Computed effective hole mass, elastic constant C13 and elastic constant C33 for crystals of space group P3m1

Calculations with PBEsol in GPAW 26.7.0 gave the effective hole mass, elastic constant C13 and elastic constant C33 listed here for 8 crystals of space group P3m1.

\begin{tabular}{lrrr}
\hline
crystal & hole mass (mₑ) & C13 (GPa) & C33 (GPa) \\
\hline
CuAgCl2 & 0.686 & 49 & 87.5 \\
MgZn2HgS4 & 0.420 & 47 & 125.4 \\
MgZnHgS3 & 0.358 & 44 & 106.7 \\
Al3AsP2 & 0.306 & 44 & 157.0 \\
Al3As2P & 0.267 & 41 & 148.6 \\
CuAgBr2 & 0.396 & 39 & 73.5 \\
AlGa2Sb3 & 0.059 & 28 & 105.5 \\
Pb2SeS & 0.250 & 10 & 64.3 \\
\hline
\end{tabular}

Where the effective hole mass was larger, the elastic constant C13 was usually higher too. One exception was CuAgBr2: its effective hole mass was larger than that of Al3AsP2 (0.396 mₑ against 0.306 mₑ), yet its elastic constant C13 was lower (39 GPa against 44 GPa). The smallest effective hole mass in the table belonged to AlGa2Sb3 (0.059 mₑ), the largest to CuAgCl2 (0.686 mₑ). For the crystals that contain aluminium, 3 in all, the mean effective hole mass came to 0.211 mₑ. The others averaged 0.422 mₑ.